# Summary: defect formation energy and maximum gap near the Fermi level of point defects in crystals that contain chlorine

For 10 point defects in crystals that contain chlorine I computed the defect formation energy and maximum gap near the Fermi level with PBEsol in VASP 6.6.1. The table gives the results.

```
crystal,crystal structure,defect,defect formation energy (eV),max. gap near the Fermi level (eV)
Li6MgCl8,Fm-3m,"Cl vacancy (6-fold site), cell of 29 atoms",4.613,3.8
CsNiCl3,P6_3/mmc,"Cs vacancy, cell of 29 atoms",4.201,0.8
YClO,P4/nmm,"Cl vacancy, cell of 23 atoms",4.096,3.3
K2PdCl4,P4/mmm,"Pd vacancy, cell of 27 atoms",3.580,2.3
BiSeCl,Pnma,"Cl vacancy, cell of 23 atoms",2.457,1.0
CsAuCl3,I4/mmm,"Cl vacancy (site 1 of 2), cell of 29 atoms",1.945,1.0
KClO3,P2_1/m,"O vacancy (2-fold site), cell of 39 atoms",1.190,3.5
Cs2SbCl6,I4_1/amd,"Cl vacancy (site 3 of 4), cell of 35 atoms",1.022,2.1
NaCl,rock salt,"Cl vacancy, cell of 31 atoms",0.764,3.9
RbKTiCl6,F-43m,"K-on-Rb antisite, cell of 36 atoms",0.132,2.1
```

Of all entries, the Cl vacancy in NaCl shows the largest maximum gap near the Fermi level, at 3.9 eV, while the smallest maximum gap near the Fermi level belongs to the Cs vacancy in CsNiCl3, at 0.8 eV. Across these crystals, the defect formation energy shows no clear dependence on the maximum gap near the Fermi level.

Each defect is neutral, and its energy assumes that atoms are exchanged with the pure elements.